The density and bulk modulus of crystals that contain tungsten from calculation

The density and bulk modulus reported here for 14 crystals that contain tungsten are calculated values. I obtained them with SevenNet-l3i5, as implemented in SevenNet 0.13.0, and list them in the table.

```
crystal     structure  density (g/cm³)  bulk modulus (GPa)
Cu2Ir2W3Mo         Pm            16.37              268.95
TaW2N3          P-6m2            15.76              360.20
NbGa2W5         P-4m2            14.86              238.73
HfRu2W           Pmmm            14.33              206.87
W3P2N           P-62c            13.72              298.35
Hf3Al2W3C4       P3m1            11.74              168.83
TiCo6W          P-6m2            10.44              231.12
CoNiW2Si2        R-3m            10.24              164.31
HfWO4              Pc            10.05              213.40
NbW3Si6Ge2       C2/m             9.19              204.68
W2MoSi5Ge          Cm             8.92              211.08
TiWO4              Pc             7.55              149.55
ZrAl6W         P4/mmm             5.61              128.42
Al8NiCuW2      P4/mmm             5.52              114.29
```

At 360.20 GPa, the bulk modulus of TaW2N3 is the highest in the table. The lowest bulk modulus, 114.29 GPa, belongs to Al8NiCuW2. Crystals with a higher density tend to have a higher bulk modulus as well, although the trend is not strict. This does not hold for HfRu2W and TiCo6W. Although HfRu2W has the higher density (14.33 g/cm³ against 10.44 g/cm³), its bulk modulus (206.87 GPa) is lower than that of TiCo6W (231.12 GPa). Averaged over the 3 crystals that contain aluminium, the bulk modulus is 137.18 GPa. For the other crystals the mean is 231.57 GPa.